**Density and maximum zone-centre phonon frequency without LO shift in a set of crystals of space group F-43m that contain molybdenum**

Here we look at 8 crystals of space group F-43m that contain molybdenum. Their density and maximum zone-centre phonon frequency without LO shift were calculated with PET-OMAD-S in UPET 0.3.1 and are given in the table.

| crystal | density (g/cm³) | max. phonon at Γ, no LO shift (cm⁻¹) |
|---|---|---|
| NbRuMo2 | 10.4 | 223 |
| TaRuWMo | 15.1 | 234 |
| TiNbMo2 | 8.8 | 278 |
| TiAlWMo | 9.6 | 339 |
| TiV4Mo | 6.9 | 402 |
| NbV4Mo | 7.6 | 405 |
| TaV4Mo | 9.4 | 418 |
| MoTeS | 6.5 | 424 |

The maximum zone-centre phonon frequency without LO shift spans from 223 cm⁻¹ for NbRuMo2 to 424 cm⁻¹ for MoTeS. On the whole, the density goes down as the maximum zone-centre phonon frequency without LO shift goes up: where the maximum zone-centre phonon frequency without LO shift is higher, the density tends to be lower. Not every pair fits. TaV4Mo has a maximum zone-centre phonon frequency without LO shift of 418 cm⁻¹ and TiV4Mo one of 402 cm⁻¹, so the maximum zone-centre phonon frequency without LO shift of TaV4Mo is higher, but the density of TaV4Mo is higher: 9.4 g/cm³, compared with 6.9 g/cm³ for TiV4Mo. The 3 crystals that contain vanadium have a mean maximum zone-centre phonon frequency without LO shift of 408 cm⁻¹, the others one of 300 cm⁻¹.